# Calculated density of states near the Fermi level, volume per atom and formation energy for crystals of space group I4mm

The table lists density of states near the Fermi level, volume per atom and formation energy for 11 crystals of space group I4mm, calculated with r2SCAN in GPAW 26.7.0. Mean atomic mass comes from the formula, not from the calculations. Not all of these crystals need be possible to make. Calculations like these cannot tell, and some of the crystals exist only on paper.

| crystal | mean atomic mass (u) | DOS within 0.2 eV of the Fermi level (states/eV per atom) | volume per atom (Å³) | formation energy (eV/atom) |
|---|---|---|---|---|
| SrNi2BiP | 88.99 | 0.78 | 20.31 | -0.5568 |
| SrPt2BiP | 143.55 | 0.47 | 22.29 | -0.6616 |
| SrAg2BiP | 108.66 | 0.47 | 24.34 | -0.3790 |
| SrPd2BiP | 108.08 | 0.42 | 21.98 | -0.7022 |
| TaNbWC3 | 82.29 | 0.35 | 10.91 | -0.4064 |
| SrPtGe3 | 100.12 | 0.32 | 20.59 | -0.6565 |
| SrPtSn3 | 127.77 | 0.32 | 26.25 | -0.6459 |
| HfTaWC3 | 96.55 | 0.32 | 11.26 | -0.5488 |
| LaRhGe3 | 91.94 | 0.31 | 19.85 | -0.8104 |
| SrAuSi3 | 73.77 | 0.23 | 19.52 | -0.3687 |
| WSiGe | 94.85 | 0.10 | 14.27 | -0.0707 |

The volume per atom is largest for SrPtSn3 at 26.25 Å³ and smallest for TaNbWC3 at 10.91 Å³. As a rule, the entries with larger volumes per atom also show higher mean atomic masses. Compare SrNi2BiP with HfTaWC3: volume per atom 20.31 Å³ and 11.26 Å³, mean atomic mass 88.99 u and 96.55 u. Here the larger volume per atom comes with the lower mean atomic mass.